We calculate the minimum direct gaps of 14 crystals that contain arsenic with HSE06, using VASP, and collect the results in the table below. A relaxation with r2SCAN provides the crystal structures for these calculations. We take the mean atomic mass from the formula, not from the calculations.

| crystal | structure | minimum direct gap (eV) | mean atomic mass (u) |
|---|---|---|---|
| ScAsO4 | I4_1/amd | 5.85 | 30.6 |
| B2SbAs | R3m | 2.19 | 54.6 |
| BaBe2As2 | I4/mmm | 0.87 | 61.0 |
| Ga2InAsP2 | P3m1 | 1.08 | 65.2 |
| BaMg2As2 | P-3m1 | 2.18 | 67.2 |
| Ga4As3P | Cm | 1.58 | 66.8 |
| AlGaInAs3 | P3m1 | 1.02 | 72.7 |
| AlInAsP | R3m | 2.05 | 61.9 |
| Al3Ga2As3P2 | R3m | 2.17 | 50.7 |
| AlGaInAs3 | Imm2 | 1.32 | 72.7 |
| GaIn4As5 | R3m | 0.34 | 90.4 |
| AlIn2SbAs2 | I-4m2 | 0.78 | 88.0 |
| B2SbAs | Cm | 1.28 | 54.6 |
| Al4SbAsP2 | I-42m | 1.72 | 45.8 |

Of all crystals in the table, ScAsO4 has the largest minimum direct gap (5.85 eV) and GaIn4As5 the smallest (0.34 eV). As a rule, where the mean atomic mass is higher, the minimum direct gap is smaller. Compare BaMg2As2 with B2SbAs (Cm): BaMg2As2 has the higher mean atomic mass, 67.2 u against 54.6 u, while its minimum direct gap of 2.18 eV is larger than the 1.28 eV of B2SbAs (Cm).